Below are 12 crystals of space group Amm2 with their minimum direct gaps, as calculated in VASP 6.6.1 with r2SCAN. All geometries were relaxed with PBE beforehand. The mean atomic mass is simply derived from the formula, so it does not depend on the calculations.

| crystal | mean atomic mass (u) | minimum direct gap (eV) |
|---|---|---|
| KZr2AlO6 | 34.5 | 3.91 |
| Ba2ZrTiO6 | 51.0 | 3.54 |
| AlIn3As2P2 | 72.9 | 0.85 |
| CsLiTa2O6 | 59.8 | 3.61 |
| KLaZr2O6 | 45.6 | 4.12 |
| Ta3SbO10 | 58.9 | 3.62 |
| ZrHfTi2Se8 | 83.1 | 0.25 |
| Sr2ZrTiO6 | 41.0 | 3.66 |
| ScTaPb2O6 | 73.6 | 3.33 |
| AlGa3Sb3As | 84.5 | 0.26 |
| PbTiO3 | 60.6 | 2.95 |
| Zr3TiO8 | 37.5 | 3.30 |

On the whole, the minimum direct gap and the mean atomic mass move in opposite directions: a larger minimum direct gap tends to come with a lower mean atomic mass. Ta3SbO10 and Zr3TiO8 do not follow this. The minimum direct gap of Ta3SbO10 is larger (3.62 eV versus 3.30 eV), but its mean atomic mass of 58.9 u is higher than the 37.5 u of Zr3TiO8. ScTaPb2O6 and Zr3TiO8 are a good example that a similar minimum direct gap does not mean a similar mean atomic mass: 3.33 eV and 3.30 eV, but 73.6 u and 37.5 u. Averaged over the 9 crystals that contain oxygen, the minimum direct gap is 3.56 eV. For the rest it is 0.45 eV.